Volumes per atom for a set of crystals that contain indium

Listed here are 7 crystals that contain indium with their volumes per atom, calculated with PBE in VASP. Mean atomic masses are taken from the formulas, not from the calculations.

| crystal | structure | volume per atom (Å³) | mean atomic mass (u) |
|---|---|---|---|
| Sc3InN4 | C2/m | 11.9 | 38.21 |
| InCuIr4O8 | F-43m | 12.6 | 76.80 |
| In3Co2Si | Fd-3m | 16.2 | 81.74 |
| Mg5AlIn | C2/m | 22.4 | 37.62 |
| In3AsPN | Pm | 23.5 | 77.39 |
| Pr11In9Ni4 | Cmmm | 26.5 | 117.42 |
| GaIn4Sb5 | I-4m2 | 35.2 | 113.78 |

At 35.2 Å³, the volume per atom of GaIn4Sb5 is the largest in the set. The volume per atom of Sc3InN4 is the smallest, at 11.9 Å³. Crystals with a higher mean atomic mass mostly have a larger volume per atom as well. The tendency does not hold for InCuIr4O8 and Mg5AlIn. Although the mean atomic mass of InCuIr4O8 is higher (76.80 u against 37.62 u), its volume per atom is smaller (12.6 Å³ against 22.4 Å³). Although Sc3InN4 and Mg5AlIn have similar mean atomic masses, 38.21 u and 37.62 u, their volumes per atom of 11.9 Å³ and 22.4 Å³ are clearly different.